Crystals of space group Imm2: densities of states near the Fermi level

This table contains calculated values of densities of states near the Fermi level for 11 crystals of space group Imm2. The calculations used revTPSS and were carried out in VASP 6.6.1. Atomic positions and cell parameters were taken from a preceding PBEsol relaxation. Unlike the other quantities, the mean atomic mass requires no calculation of the crystal. It is fixed by the formula.

| crystal | DOS within 0.2 eV of the Fermi level (states/eV per atom) | mean atomic mass (u) |
|---|---|---|
| ZrHfNb2W2 | 0.90 | 137 |
| ZrHfW2Mo2 | 0.48 | 138 |
| PtIr3 | 1.41 | 193 |
| BaSrCuO3 | 0.12 | 56 |
| Al3Co | 0.34 | 35 |
| Nb2PbS | 0.70 | 106 |
| Si2Ge3C | 0.09 | 48 |
| CoNiCu2 | 0.62 | 61 |
| CoCu3 | 0.84 | 62 |
| RbLaCuO3 | 0.15 | 56 |
| FeCoPd | 1.02 | 74 |

- Density of states near the Fermi level ranges from 0.09 states/eV per atom for Si2Ge3C to 1.41 states/eV per atom for PtIr3.
- On the whole, density of states near the Fermi level follows mean atomic mass. Entries with a higher mean atomic mass mostly show a higher density of states near the Fermi level.
- Compare ZrHfW2Mo2 (mean atomic mass 138 u, density of states near the Fermi level 0.48 states/eV per atom) with CoCu3 (mean atomic mass 62 u, density of states near the Fermi level 0.84 states/eV per atom). Here the crystal with the higher mean atomic mass has the lower density of states near the Fermi level.